# Calculated effective electron mass and volume per atom: crystals that contain sulfur

Below are effective electron mass and volume per atom for 10 crystals that contain sulfur. The values were computed with rev-vdW-DF2, using VASP 6.6.1.

| crystal | structure | electron mass (mₑ) | volume per atom (Å³) |
|---|---|---|---|
| WMoSeS3 | P3m1 | 0.561 | 18.54 |
| As2S3 | Pnma | 0.354 | 21.43 |
| CdSnP2S6 | R-3 | 0.483 | 23.07 |
| TiZnCu2S4 | I-42m | 1.124 | 18.96 |
| H2S | P4_2nm | 0.363 | 14.23 |
| Mg3Bi2S2Cl8 | C2/m | 0.919 | 24.51 |
| InBi3S6 | R-3m | 0.194 | 25.16 |
| Sn2SeS | Pmc2_1 | 0.188 | 26.02 |
| Sn2SeS | Amm2 | 0.194 | 25.48 |
| SnSeS | Pc | 0.200 | 28.92 |

In most cases, the larger the volume per atom, the smaller the effective electron mass. Compare Mg3Bi2S2Cl8 and H2S: volume per atom 24.51 Å³ against 14.23 Å³, effective electron mass 0.919 mₑ against 0.363 mₑ. Here the larger volume per atom comes with an effective electron mass that is larger. Effective electron mass: maximum 1.124 mₑ (TiZnCu2S4), minimum 0.188 mₑ (Sn2SeS (Pmc2_1)).